Surface energy and work function for a set of films that contain hafnium

Below are 16 films that contain hafnium. Their surface energy and work function come from PBE calculations run in GPAW.

| crystal | crystal structure | film | surface energy (J/m²) | work function (eV) |
|---|---|---|---|---|
| HfTa2O6(10-10) | P-3m1 | 9.4 Å | 0.70 | 4.11 |
| Hf3WO8(100) | Cmmm | 6.8 Å | 0.76 | 4.27 |
| HfWN2(11-20) | P-6m2 | 7.3 Å | 0.89 | 3.02 |
| CaHfTeO2(100) | I4mm | 5.7 Å | 1.13 | 3.28 |
| HfTiSi2Ge2(100) | C2 | 4.4 Å | 1.25 | 4.24 |
| HfPd2(110) | I4/mmm | 7.3 Å | 1.45 | 4.32 |
| HfTiH4(11-20) | R-3m | 8.2 Å | 1.60 | 3.13 |
| HfTi3(110) | Pmmm | 7.3 Å | 1.78 | 4.52 |
| HfPtSi(010) | Pnma | 3.9 Å | 1.99 | 4.50 |
| HfTaSi(010) | Amm2 | 3.5 Å | 2.02 | 3.84 |
| HfNi3(0001) | P6_3/mmc | 6.4 Å | 2.04 | 4.75 |
| HfSi(001) | Pnma | 13.1 Å | 2.32 | 4.04 |
| Zr2HfN3(100) | P2_1/m | 11.2 Å | 2.44 | 3.76 |
| ZrHfCo4Si4(010) | C2/m | 5.6 Å | 2.54 | 4.52 |
| HfNbCN(11-20) | R3m | 6.4 Å | 2.89 | 3.59 |
| ZrHfC2(11-20) | R-3m | 6.6 Å | 3.30 | 3.17 |

Sorted by surface energy, the crystals show no clear pattern in their work functions. Taking only the 3 crystals that contain oxygen, the mean surface energy comes to 0.86 J/m², against 2.04 J/m² for the remaining ones.